### Table of formation energy and volume per atom for crystals of space group Fd-3m

For 13 crystals of space group Fd-3m, the table gives the formation energy and volume per atom as calculated with r2SCAN in GPAW.

```
crystal   formation energy (eV/atom)  volume per atom (Å³)
SnTe2                         −0.124                  33.6
GeSnTe2                       −0.120                  29.2
SnSe2                         −0.423                  27.2
SnS2                          −0.521                  23.6
TiS2                          −1.513                  19.7
MgAl                           0.099                  18.9
AuPd                          −0.070                  16.6
LiSi                           0.134                  15.1
Ni3S4                         −0.500                  14.8
Co3S4                         −0.499                  14.2
Os2Bi2O7                      −1.135                  12.6
GaH3                           0.253                  12.4
NbVC2                         −0.592                  10.1
```

In this table, the formation energy and the volume per atom show no clear relation. The values SnS2 −0.521 eV/atom, SnSe2 −0.423 eV/atom, SnTe2 −0.124 eV/atom show the formation energy rising at every step down the group. In the table, GaH3 has the highest formation energy, at 0.253 eV/atom, and TiS2 has the lowest formation energy, at −1.513 eV/atom. For the 4 crystals that contain sulfur, the formation energy averages −0.758 eV/atom, compared with −0.220 eV/atom for all others.